# Computed maximum zone-centre phonon frequency without LO shift and density across crystals that contain indium

For 8 crystals that contain indium, we calculated maximum zone-centre phonon frequency without LO shift and density with rSCAN, using VASP 6.6.1. The results are given in the following table.

```
crystal    structure  max. phonon at Γ, no LO shift (cm⁻¹)  density (g/cm³)
InN        rock salt                                   276             8.53
InN      zinc blende                                   467             6.86
InAs        wurtzite                                   209             5.52
GaInN2         P-4m2                                   633             6.61
In2AsP         P-4m2                                   294             5.15
GaInAs2        P-4m2                                   248             5.44
GaInP2          P3m1                                   361             4.47
InAs     zinc blende                                   206             5.52
```

- Of all entries, GaInP2 shows the lowest density, 4.47 g/cm³, and InN (rock salt) the highest, 8.53 g/cm³.
- Comparing the maximum zone-centre phonon frequency without LO shift with the density across the table reveals no consistent pattern.
- Crystals that contain nitrogen, of which there are 3, show a mean density of 7.33 g/cm³, while the other crystals average 5.22 g/cm³.